For 7 crystals of three elements, I calculated the band gaps with PBE+D3(BJ) in GPAW, and the results are in the table below. For the geometries, I used structures relaxed with r2SCAN. The average atomic mass column needs no calculation beyond the formula itself.

```
crystal   structure  mean atomic mass (u)  band gap (eV)
LiBiI4         Imma                120.59            1.7
Cu2SnTe3         Cc                104.77            0.0
MgCd3O4       Pm-3m                 53.19            0.0
SrSnO3         Pnma                 50.87            2.0
Al2AsP           Pm                 39.96            1.4
SiGeS4          I-4                 38.16            2.4
BSbO4        P3_121                 32.76            2.5
```

Crystals with a higher mean atomic mass mostly have a smaller band gap, though not in every case. Compare LiBiI4 with MgCd3O4. The mean atomic mass of LiBiI4 is higher (120.59 u against 53.19 u), and still its band gap of 1.7 eV is larger than that of MgCd3O4, which is 0.0 eV.

Keep in mind that PBE+D3(BJ) tends to give band gaps smaller than those measured.